**Table of surface energy, ionisation energy, electron affinity and mean nearest-neighbour distance for films with (11-20) faces that contain arsenic**

For 11 films with (11-20) faces that contain arsenic, I ran PBEsol calculations in VASP and collected the surface energy, ionisation energy, electron affinity and mean nearest-neighbour distance in the table below.

```json
[
  {"crystal": "CdAs2O6(11-20)", "crystal structure": "P-31m", "film": "4.9 Å", "surface energy (J/m²)": 0.8, "ionisation energy (eV)": 7.727, "electron affinity (eV)": 5.400, "mean nearest-neighbour distance (Å)": 1.7987},
  {"crystal": "AlGa2As2P(11-20)", "crystal structure": "P3m1", "film": "5.9 Å", "surface energy (J/m²)": 0.8, "ionisation energy (eV)": 5.255, "electron affinity (eV)": 5.020, "mean nearest-neighbour distance (Å)": 2.3942},
  {"crystal": "AlGa4Sb2As3(11-20)", "crystal structure": "R3m", "film": "6.2 Å", "surface energy (J/m²)": 0.6, "ionisation energy (eV)": 4.920, "electron affinity (eV)": 4.833, "mean nearest-neighbour distance (Å)": 2.5085},
  {"crystal": "In3AsP2(11-20)", "crystal structure": "P3m1", "film": "6.3 Å", "surface energy (J/m²)": 0.7, "ionisation energy (eV)": 5.111, "electron affinity (eV)": 4.629, "mean nearest-neighbour distance (Å)": 2.5473},
  {"crystal": "In2SbAs(11-20)", "crystal structure": "R3m", "film": "6.7 Å", "surface energy (J/m²)": 0.5, "ionisation energy (eV)": 4.756, "electron affinity (eV)": 4.545, "mean nearest-neighbour distance (Å)": 2.6824},
  {"crystal": "Al3Ga2AsP4(11-20)", "crystal structure": "R3m", "film": "7.8 Å", "surface energy (J/m²)": 0.9, "ionisation energy (eV)": 5.511, "electron affinity (eV)": 4.360, "mean nearest-neighbour distance (Å)": 2.3441},
  {"crystal": "Al4SbAs2P(11-20)", "crystal structure": "R3m", "film": "8.1 Å", "surface energy (J/m²)": 0.7, "ionisation energy (eV)": 5.192, "electron affinity (eV)": 4.351, "mean nearest-neighbour distance (Å)": 2.4337},
  {"crystal": "Al4AsP3(11-20)", "crystal structure": "R3m", "film": "3.9 Å", "surface energy (J/m²)": 0.8, "ionisation energy (eV)": 5.939, "electron affinity (eV)": 3.838, "mean nearest-neighbour distance (Å)": 2.3109},
  {"crystal": "Al2GaAsP2(11-20)", "crystal structure": "P3m1", "film": "3.9 Å", "surface energy (J/m²)": 0.7, "ionisation energy (eV)": 5.751, "electron affinity (eV)": 3.820, "mean nearest-neighbour distance (Å)": 2.3133},
  {"crystal": "AlAs(11-20)", "crystal structure": "wurtzite", "film": "4.0 Å", "surface energy (J/m²)": 0.7, "ionisation energy (eV)": 5.753, "electron affinity (eV)": 3.782, "mean nearest-neighbour distance (Å)": 2.4033},
  {"crystal": "BaAgAs(11-20)", "crystal structure": "P6_3/mmc", "film": "4.6 Å", "surface energy (J/m²)": 0.8, "ionisation energy (eV)": 3.444, "electron affinity (eV)": 2.645, "mean nearest-neighbour distance (Å)": 2.7505}
]
```

Of all entries, CdAs2O6(11-20) has the highest ionisation energy (7.727 eV), while the ionisation energy of BaAgAs(11-20) is lowest (3.444 eV). There is a tendency for the ionisation energy to be lower where the mean nearest-neighbour distance is larger. AlAs(11-20) has a larger mean nearest-neighbour distance than Al3Ga2AsP4(11-20) (2.4033 Å vs. 2.3441 Å), yet the ionisation energy of AlAs(11-20) is higher: 5.753 eV vs. 5.511 eV.